For 13 crystals of space group Imm2, the volume per atom and maximum zone-centre phonon frequency without LO shift were calculated with PET-OMat-S using UPET, and the results are collected in the following table.

```json
[
  {"crystal": "Lu3PdPt2Bi3", "volume per atom (Å³)": 24.65, "max. phonon at Γ, no LO shift (cm⁻¹)": 141.83},
  {"crystal": "Ga2InSb3", "volume per atom (Å³)": 32.06, "max. phonon at Γ, no LO shift (cm⁻¹)": 201.40},
  {"crystal": "GaIn2As3", "volume per atom (Å³)": 27.61, "max. phonon at Γ, no LO shift (cm⁻¹)": 233.04},
  {"crystal": "Ga2InSbAs2", "volume per atom (Å³)": 27.68, "max. phonon at Γ, no LO shift (cm⁻¹)": 240.23},
  {"crystal": "Ga3BiSbP", "volume per atom (Å³)": 27.84, "max. phonon at Γ, no LO shift (cm⁻¹)": 289.77},
  {"crystal": "TaCo2Ru2W", "volume per atom (Å³)": 13.82, "max. phonon at Γ, no LO shift (cm⁻¹)": 351.04},
  {"crystal": "YScInN3", "volume per atom (Å³)": 13.13, "max. phonon at Γ, no LO shift (cm⁻¹)": 518.86},
  {"crystal": "TiTaNbN3", "volume per atom (Å³)": 10.51, "max. phonon at Γ, no LO shift (cm⁻¹)": 565.23},
  {"crystal": "YScAlN3", "volume per atom (Å³)": 11.75, "max. phonon at Γ, no LO shift (cm⁻¹)": 594.71},
  {"crystal": "TaVN2", "volume per atom (Å³)": 9.85, "max. phonon at Γ, no LO shift (cm⁻¹)": 646.10},
  {"crystal": "Hf3VN4", "volume per atom (Å³)": 10.98, "max. phonon at Γ, no LO shift (cm⁻¹)": 659.74},
  {"crystal": "MoSi2C3", "volume per atom (Å³)": 11.32, "max. phonon at Γ, no LO shift (cm⁻¹)": 743.52},
  {"crystal": "Ta5CrC3N3", "volume per atom (Å³)": 11.49, "max. phonon at Γ, no LO shift (cm⁻¹)": 753.78}
]
```

Of the crystals listed, Ta5CrC3N3 has the highest maximum zone-centre phonon frequency without LO shift (753.78 cm⁻¹), while the lowest maximum zone-centre phonon frequency without LO shift belongs to Lu3PdPt2Bi3 (141.83 cm⁻¹). The maximum zone-centre phonon frequency without LO shift and the volume per atom broadly move in opposite directions. Where the maximum zone-centre phonon frequency without LO shift is higher, the volume per atom is usually smaller.

A counterexample is provided by Ga3BiSbP, whose maximum zone-centre phonon frequency without LO shift of 289.77 cm⁻¹ is higher than the 141.83 cm⁻¹ of Lu3PdPt2Bi3, while its volume per atom of 27.84 Å³ is larger than that of Lu3PdPt2Bi3, which is 24.65 Å³. Taking the 4 crystals that contain gallium as one group, their mean maximum zone-centre phonon frequency without LO shift comes to 241.11 cm⁻¹, against 552.76 cm⁻¹ for all other crystals in the table.